I calculated the defect formation energy and gap between filled and empty levels of 13 oxygen interstitials in crystals that contain oxygen with r2SCAN in GPAW 26.7.0. The results are in the table.

```
crystal,crystal structure,defect,defect formation energy (eV),gap between filled and empty levels (eV)
TiVO3,R3c,"O interstitial, cell of 41 atoms",-0.9,0.000
Cd6SnO8,Fm-3m,"O interstitial, cell of 31 atoms",1.6,0.336
Ba2CoO4,Pnma,"O interstitial, cell of 29 atoms",0.7,0.847
ZrSO,P4/nmm,"O interstitial, cell of 25 atoms",-0.1,1.489
NbAlO4,I-4m2,"O interstitial, cell of 31 atoms",1.3,1.992
BaTiO3,Pm,"O interstitial, cell of 31 atoms",1.9,2.284
In2Ge2O7,Fd-3m,"O interstitial, cell of 45 atoms",2.2,2.303
SiGe3O8,C2,"O interstitial, cell of 25 atoms",2.0,3.689
HfO2,Pca2_1,"O interstitial, cell of 25 atoms",7.7,4.159
MgO,wurtzite,"O interstitial, cell of 49 atoms",1.5,4.176
SrSiO3,cubic perovskite,"O interstitial, cell of 41 atoms",3.4,4.268
Si3SnO8,Cmmm,"O interstitial, cell of 25 atoms",3.0,4.496
Si3GeO8,C2,"O interstitial, cell of 25 atoms",2.0,4.820
```

Of the crystals in the table, the O interstitial in Si3GeO8 has the largest gap between filled and empty levels, 4.820 eV, and the O interstitial in TiVO3 the smallest gap between filled and empty levels, 0.000 eV. On the whole, the gap between filled and empty levels is larger where the defect formation energy is higher. Not every pair follows the tendency. The O interstitial in HfO2 has a higher defect formation energy than the O interstitial in Si3GeO8 (7.7 eV against 2.0 eV), yet its gap between filled and empty levels of 4.159 eV is smaller than the 4.820 eV of the O interstitial in Si3GeO8.

These are neutral defects. The reference for the exchanged atoms is the pure elements.